**Calculated formation energy, Fermi velocity and density of states near the Fermi level for crystals that contain nitrogen**

Using r2SCAN+D3(BJ)-ATM in the unnamed plane-wave code, we computed the formation energy, Fermi velocity and density of states near the Fermi level of 9 crystals that contain nitrogen. The table summarizes these results.

```
crystal	formation energy (eV/atom)	mean Fermi velocity (×10⁵ m/s)	DOS within 0.2 eV of the Fermi level (states/eV per atom)
ZnSiN2 (P-6m2)	0.32	5.31	0.3
ZnGeN2 (P-6m2)	0.65	3.52	0.3
TaNbN2 (P-6m2)	-1.33	4.35	0.2
HfN (rock salt)	-1.93	11.18	0.3
HfWCN (P3m1)	-0.72	3.64	0.4
ZnSnN2 (P-6m2)	0.71	2.99	0.2
HfMoCN (P3m1)	-0.72	3.59	0.4
HfTiCN (P3m1)	-0.93	3.58	0.5
Ti2CN (R-3m)	-1.57	6.22	0.3
```

Crystals with a higher formation energy tend to have a lower Fermi velocity. The trend is not strict. An exception appears for ZnSiN2 and HfTiCN. Their formation energies are 0.32 eV/atom and -0.93 eV/atom, so the formation energy of ZnSiN2 is higher. Their Fermi velocities are 5.31 ×10⁵ m/s and 3.58 ×10⁵ m/s, so the Fermi velocity of ZnSiN2 is higher.